## Computed density, maximum atomic spin moment and degree of spin polarisation near the Fermi level for crystals that contain iron

For 12 crystals that contain iron, the density, maximum atomic spin moment and degree of spin polarisation near the Fermi level were calculated with PW91 using VASP, and the results are collected below.

| crystal | structure | density (g/cm³) | max. spin moment of an atom (μB) | degree of spin polarisation (%) |
|---|---|---|---|---|
| FePd | CsCl type | 9.51 | 3.04 | 85 |
| VFe2Si | Heusler | 7.11 | 0.46 | 81 |
| AlFe | CsCl type | 5.80 | 0.73 | 73 |
| FePd | R-3m | 9.67 | 2.88 | 70 |
| FePd | P4/mmm | 9.74 | 2.91 | 62 |
| FeNi3 | Cu3Au type | 8.66 | 2.85 | 62 |
| FeNiPt | P3m1 | 12.98 | 2.80 | 59 |
| GaFe3 | Fm-3m | 8.30 | 2.38 | 46 |
| AlFe3 | Fm-3m | 6.86 | 2.33 | 45 |
| FePt3 | Cu3Au type | 17.71 | 3.22 | 39 |
| FeRu | CsCl type | 10.11 | 2.40 | 19 |
| Fe7W | Im-3m | 9.99 | 2.43 | 0 |

Values of density range from 5.80 g/cm³ for AlFe to 17.71 g/cm³ for FePt3. Across the table, a higher density and a larger maximum atomic spin moment generally occur together. Compared with FePd (CsCl type), FeNiPt has a higher density (12.98 g/cm³ versus 9.51 g/cm³) and yet a smaller maximum atomic spin moment (2.80 μB versus 3.04 μB).